# Table of density and mean nearest-neighbour distance for crystals of space group P-3m1

We calculated the density and mean nearest-neighbour distance of 8 crystals of space group P-3m1 with SevenNet-0. The calculations were run in SevenNet. The results are in the table. We did not calculate the mean atomic mass. It comes directly from the formula of each crystal.

<table>
<tr><th>crystal</th><th>mean atomic mass (u)</th><th>density (g/cm³)</th><th>mean nearest-neighbour distance (Å)</th></tr>
<tr><td>TiAl4C4</td><td>22.65</td><td>3.32</td><td>2.018</td></tr>
<tr><td>Al5InN6</td><td>27.81</td><td>5.11</td><td>2.065</td></tr>
<tr><td>YAl2Si2</td><td>39.81</td><td>3.27</td><td>2.604</td></tr>
<tr><td>Zr2HfO6</td><td>50.77</td><td>7.52</td><td>2.207</td></tr>
<tr><td>TiTa2C3</td><td>74.30</td><td>11.31</td><td>2.210</td></tr>
<tr><td>Ag3IBr2</td><td>101.72</td><td>6.39</td><td>2.964</td></tr>
<tr><td>CdPb2SeS2</td><td>111.65</td><td>7.22</td><td>2.911</td></tr>
<tr><td>Cu2Pt3</td><td>142.47</td><td>15.26</td><td>2.539</td></tr>
</table>

In most cases, a larger mean nearest-neighbour distance goes with a higher mean atomic mass. There may be exceptions. YAl2Si2 does not fit the trend when compared with TiTa2C3. It has the larger mean nearest-neighbour distance of the two (2.604 Å and 2.210 Å). However, its mean atomic mass is lower (39.81 u and 74.30 u). The largest mean nearest-neighbour distance belongs to Ag3IBr2, with 2.964 Å. The smallest mean nearest-neighbour distance belongs to TiAl4C4, with 2.018 Å.